### Crystals of space group Cmcm that contain oxygen and their computed formation energy, effective hole mass and band gap

For 12 crystals of space group Cmcm that contain oxygen I ran PBEsol calculations in GPAW. The table shows the resulting formation energy, effective hole mass and band gap. The mean atomic mass isn't a calculated result. It follows directly from the formula.

| crystal | formation energy (eV/atom) | mean atomic mass (u) | hole mass (mₑ) | band gap (eV) |
|---|---|---|---|---|
| SrZnTeO | −1.3716 | 74.1 | 0.322 | 0.59 |
| SnSbClO2 | −1.3032 | 61.6 | 0.822 | 1.39 |
| La3NbO7 | −3.3608 | 56.5 | 2.086 | 2.86 |
| SrTe2O6 | −1.6035 | 48.8 | 2.321 | 1.98 |
| LaY2NbO7 | −3.4377 | 47.4 | 1.933 | 3.01 |
| CdAgPO4 | −1.5115 | 45.0 | 1.476 | 0.91 |
| Y3NbO7 | −3.4307 | 42.9 | 2.072 | 2.86 |
| MgMoO4 | −2.3310 | 30.7 | 1.372 | 3.87 |
| MgSeO4 | −1.4636 | 27.9 | 2.032 | 3.05 |
| NaMgVO4 | −2.4417 | 23.2 | 2.616 | 3.57 |
| Na2CrO4 | −1.9429 | 23.1 | 3.356 | 2.76 |
| Na2SO4 | −1.8750 | 20.3 | 3.396 | 5.07 |

Of all the entries, Na2SO4 comes out with the largest band gap (5.07 eV), while the smallest band gap belongs to SrZnTeO (0.59 eV). In general, the mean atomic mass goes down as the band gap goes up. Where the band gap is larger, the mean atomic mass tends to be lower.

I'd point to La3NbO7 and CdAgPO4 as one exception. The band gap is 2.86 eV for La3NbO7 and 0.91 eV for CdAgPO4, while the mean atomic mass is 56.5 u for La3NbO7 and 45.0 u for CdAgPO4, so the mean atomic mass of La3NbO7 is higher despite its larger band gap. I also see this with LaY2NbO7 compared to Na2CrO4. The band gap of LaY2NbO7 is larger, 3.01 eV against 2.76 eV, while its mean atomic mass is higher, 47.4 u against 23.1 u.